### Minimum direct gaps of crystals of space group Pmm2

The table lists the minimum direct gaps of 7 crystals of space group Pmm2, calculated with GLLB-SC in GPAW. Structures come from an earlier relaxation with r2SCAN. Unlike the other columns, the mean atomic mass comes from the formula alone.

```
crystal    mean atomic mass (u)  minimum direct gap (eV)
HgPbSeS                     130                     1.57
ZnPbSeS                      96                     2.17
CdPbSeS                     108                     2.32
ZrTiSn2O6                    47                     2.92
HfSnPb2O6                    81                     4.79
BaHf2SnO6                    71                     5.16
Zr3HfO8                      48                     7.36
```

The minimum direct gap of Zr3HfO8 is the largest in the table, at 7.36 eV, and that of HgPbSeS the smallest, at 1.57 eV. Where the mean atomic mass is higher, the minimum direct gap is mostly smaller.

BaHf2SnO6 and ZrTiSn2O6 run against this: BaHf2SnO6 has the higher mean atomic mass (71 u against 47 u), yet its minimum direct gap is larger, 5.16 eV against 2.92 eV. Averaged over the 3 crystals that contain hafnium, the minimum direct gap is 5.77 eV. The remaining crystals average 2.25 eV. The minimum direct gap shows no steady trend down the group: ZnPbSeS 2.17 eV, CdPbSeS 2.32 eV, HgPbSeS 1.57 eV.

Some of these crystals exist only on paper, and calculations like these do not show which of them can be made.